# Films with (010) faces that contain tungsten: density of states near the Fermi level, surface energy, mean nearest-neighbour distance and work function

The table lists density of states near the Fermi level, surface energy, mean nearest-neighbour distance and work function for 14 films with (010) faces that contain tungsten. All values were calculated with PBEsol in Quantum ESPRESSO.

```
crystal	crystal structure	film	DOS within 0.2 eV of the Fermi level (states/eV per atom)	surface energy (J/m²)	mean nearest-neighbour distance (Å)	work function (eV)
WMo2(010)	Fmmm	4.4 Å	1.033	3.159	2.5577	4.56
NbW2Mo2(010)	Fmm2	4.5 Å	0.949	3.094	2.5582	4.60
Nb2W3(010)	Fmmm	4.5 Å	1.171	3.073	2.6315	4.63
NbW2Mo(010)	Cmm2	9.0 Å	0.777	3.181	2.6916	4.70
TaWMo(010)	Fmm2	9.1 Å	0.795	3.122	2.7065	4.76
NbW(010)	Cmme	6.8 Å	1.001	3.071	2.7262	4.78
TaNbW2Mo2(010)	Amm2	6.8 Å	0.915	3.184	2.7074	4.78
W3Mo2(010)	Fmmm	8.9 Å	0.840	3.373	2.6600	4.85
TiW3(010)	Cmmm	6.7 Å	1.127	3.270	2.6855	4.88
Ta2W3(010)	Fmmm	9.1 Å	0.707	3.144	2.7191	4.89
TiW4(010)	Fmmm	6.7 Å	1.084	3.359	2.6812	4.90
Ta2W(010)	Fmmm	11.5 Å	0.993	2.878	2.7390	4.90
CoWP(010)	Pnma	7.4 Å	0.931	2.882	2.2750	4.91
TaW(010)	Cmme	6.9 Å	0.974	3.158	2.7229	4.92
```

In this table, the surface energy does not follow the mean nearest-neighbour distance in any clear way. W3Mo2(010) has the highest surface energy in the table, 3.373 J/m². The lowest surface energy belongs to Ta2W(010), with 2.878 J/m².